# Crystals that contain magnesium: band gaps

The band gaps given here for 13 crystals that contain magnesium are computed values. They come from r2SCAN calculations carried out with VASP 6.6.1. Structural relaxation was done separately, using PBE. The mean atomic mass is not a calculated result. It follows directly from the chemical formula.

| crystal | mean atomic mass (u) | band gap (eV) |
|---|---|---|
| MgNb2O6 (P-42_1m) | 34.01 | 2.90 |
| Mg8As4Br3Cl (R-3m) | 48.08 | 1.17 |
| MgCdS2 (P3m1) | 50.21 | 2.43 |
| MgZnO2 (P-6m2) | 30.42 | 1.71 |
| MgS (P6_3mc) | 28.18 | 4.04 |
| Mg3Zn5Te8 (Pm) | 88.79 | 1.96 |
| Mg2Se3C2O3 (C2) | 35.75 | 2.44 |
| MgZn2CdTe4 (Cm) | 97.23 | 1.63 |
| MgO (P4_2/mnm) | 20.15 | 4.01 |
| Ba2Mg3Hf2Co2 (P2/m) | 91.38 | 0.00 |
| MgAg4Sn (F-43m) | 95.75 | 0.00 |
| Mg2Cd3SeS4 (R3m) | 59.31 | 1.45 |
| MgVAs2 (P6_3/mmc) | 56.27 | 0.00 |

Compare MgZn2CdTe4 and MgAg4Sn. Their mean atomic masses are 97.23 u and 95.75 u, nearly equal. Their band gaps are 1.63 eV and 0.00 eV, clearly different. In this table, the band gap mostly falls as the mean atomic mass rises. A few crystals may depart from this. Compare Mg3Zn5Te8 with Mg8As4Br3Cl. The mean atomic mass is 88.79 u for Mg3Zn5Te8 and 48.08 u for Mg8As4Br3Cl. The band gap, however, is 1.96 eV for Mg3Zn5Te8 and 1.17 eV for Mg8As4Br3Cl, so that of Mg3Zn5Te8 is larger. Of the crystals listed, 4 contain oxygen. These have a mean band gap of 2.76 eV, compared with 1.41 eV for the remainder.